# Point defects in crystals that contain germanium compared by substitution energy and distance to the site's neighbours

The 14 point defects in crystals that contain germanium in the table below are compared by their substitution energy and distance to the site's neighbours. Every entry is a calculated value, obtained with MACE-MPA-0+D3(BJ) as implemented in MACE 0.3.16.

<table>
<tr><th>crystal</th><th>crystal structure</th><th>defect</th><th>substitution energy (eV)</th><th>mean distance to neighbours (Å)</th></tr>
<tr><td>Ge3N4</td><td>Fd-3m</td><td>O-doped, cell of 28 atoms</td><td>-1.702</td><td>2.06</td></tr>
<tr><td>Si2GeN4</td><td>P2_1/m</td><td>O-doped, cell of 28 atoms</td><td>-1.670</td><td>1.85</td></tr>
<tr><td>Ca3GeO</td><td>Pm-3m</td><td>Sb-doped, cell of 40 atoms</td><td>-0.896</td><td>3.43</td></tr>
<tr><td>GeP</td><td>–</td><td>Se-doped, sheet, cell of 36 atoms</td><td>-0.482</td><td>2.53</td></tr>
<tr><td>MgGeP2</td><td>Pna2_1</td><td>Ga-doped, cell of 32 atoms</td><td>-0.447</td><td>2.35</td></tr>
<tr><td>SiGe5</td><td>P3m1</td><td>P-doped, cell of 24 atoms</td><td>0.011</td><td>2.41</td></tr>
<tr><td>CdCu2GeSe4</td><td>I-42m</td><td>P-doped, cell of 32 atoms</td><td>0.693</td><td>2.29</td></tr>
<tr><td>GeSnS4</td><td>P3m1</td><td>Sb-doped, cell of 24 atoms</td><td>0.903</td><td>2.56</td></tr>
<tr><td>GeO2</td><td>P4_2/mnm</td><td>B-doped, cell of 24 atoms</td><td>1.456</td><td>1.99</td></tr>
<tr><td>Mg3ZnGe2O8</td><td>R-3m</td><td>Sb-doped, cell of 28 atoms</td><td>2.165</td><td>1.97</td></tr>
<tr><td>HfGeO4</td><td>I4_1/a</td><td>In-doped, cell of 24 atoms</td><td>2.311</td><td>2.05</td></tr>
<tr><td>SiGe5N8</td><td>Pm</td><td>In-doped, cell of 28 atoms</td><td>2.320</td><td>2.06</td></tr>
<tr><td>Si3GeO8</td><td>Cmmm</td><td>Ga-doped, cell of 24 atoms</td><td>3.832</td><td>1.94</td></tr>
<tr><td>GeTe2O6</td><td>P2_1/c</td><td>P-doped, cell of 36 atoms</td><td>4.848</td><td>2.39</td></tr>
</table>

In this table, the substitution energy and the distance to the site's neighbours show no clear relation to each other. Averaged over the 6 crystals that contain oxygen, the substitution energy is 2.286 eV. For the remainder, the average is -0.047 eV.

These energies describe neutral defects, where atoms are exchanged with the pure elements.